**Table of change in volume per atom and distance to the site's neighbours for point defects in crystals that contain strontium**

I calculated the change in volume per atom and distance to the site's neighbours of 15 point defects in crystals that contain strontium with PET-MAD-S 1.6, using UPET, and the values are collected in the table below.

| crystal | crystal structure | defect | change in volume (%) | mean distance to neighbours (Å) |
|---|---|---|---|---|
| SrTiO3 | P4mm | Ni-doped, cell of 30 atoms | -2.022 | 1.90 |
| SrCuSb | P6_3/mmc | As-doped, cell of 24 atoms | -1.827 | 2.47 |
| SrPtSi | P2_13 | 25% Ca | -1.751 | 3.62 |
| SrGe2 | CdI2 type | Ca-doped, cell of 27 atoms | -1.043 | 3.12 |
| BaSr2Ti3O9 | P-3m1 | 11.1% Ni | -0.953 | 1.93 |
| SrPt2Si | P6_222 | Ca-doped, cell of 36 atoms | -0.522 | 3.50 |
| BaSrTiNbO6 | F-43m | K-doped, cell of 40 atoms | -0.331 | 2.89 |
| SrB6 | Pm-3m | K-doped, cell of 56 atoms | -0.140 | 3.08 |
| SrAl2Si2 | P-3m1 | Zn-doped, cell of 30 atoms | -0.016 | 2.56 |
| Sr3Ge2As4 | P2_1/c | Se-doped, cell of 36 atoms | 0.158 | 2.55 |
| Sr2TiNbO6 | I4/m | La-doped, cell of 30 atoms | 0.196 | 2.79 |
| SrPtAs | P6_3/mmc | Ga-doped, cell of 24 atoms | 0.345 | 2.47 |
| SrGa2NiPt | P4/nmm | Cu-doped, cell of 30 atoms | 0.500 | 2.46 |
| Sr3LaSi8 | R32 | Ge-doped, cell of 24 atoms | 0.773 | 2.47 |
| Sr2Cu3O5 | Cmmm | Ag-doped, cell of 40 atoms | 1.374 | 2.14 |

Of all the crystals here, SrPtSi with 25% Ca has the largest distance to the site's neighbours, 3.62 Å, and Ni-doped SrTiO3 the smallest distance to the site's neighbours, 1.90 Å. Change in volume per atom and distance to the site's neighbours don't seem to be connected here in any obvious way. The 4 crystals that contain silicon have a mean distance to the site's neighbours of 3.04 Å. For the others it is 2.53 Å.